Crystals of space group Pm-3m: bulk modulus, shear modulus and mean nearest-neighbour distance

We calculated bulk modulus, shear modulus and mean nearest-neighbour distance for 10 crystals of space group Pm-3m. The runs used PBEsol in VASP. Results are in the table.

```
crystal,bulk modulus (GPa),shear modulus (GPa),mean nearest-neighbour distance (Å)
CsNa3I4,13.58,6.22,3.4507
K4H3I,13.11,8.10,3.1683
Li4HI3,22.76,15.81,2.8515
Ba4Te3S,34.47,19.32,3.4084
Na4BrF3,33.45,20.35,2.5682
RbNa3F4,39.08,21.75,2.5162
Sr3MgSe4,48.01,30.00,3.0335
Mg3PbS4,69.66,42.96,2.7156
LiNi3H4,172.14,78.28,1.8286
Fe3PdN,216.68,98.33,2.0570
```

CsNa3I4 has the largest mean nearest-neighbour distance in the table, at 3.4507 Å. LiNi3H4 has the smallest, at 1.8286 Å. The trend is negative. Crystals whose mean nearest-neighbour distance is larger usually show a lower shear modulus. The trend fails for Sr3MgSe4 and Na4BrF3. Of the two, Sr3MgSe4 has the larger mean nearest-neighbour distance, at 3.0335 Å against 2.5682 Å. Yet its shear modulus of 30.00 GPa is higher than the 20.35 GPa of Na4BrF3. Compare also Mg3PbS4 with RbNa3F4. The mean nearest-neighbour distance is larger for Mg3PbS4 (2.7156 Å) than for RbNa3F4 (2.5162 Å). The shear modulus does not follow. It is higher for Mg3PbS4 (42.96 GPa) than for RbNa3F4 (21.75 GPa).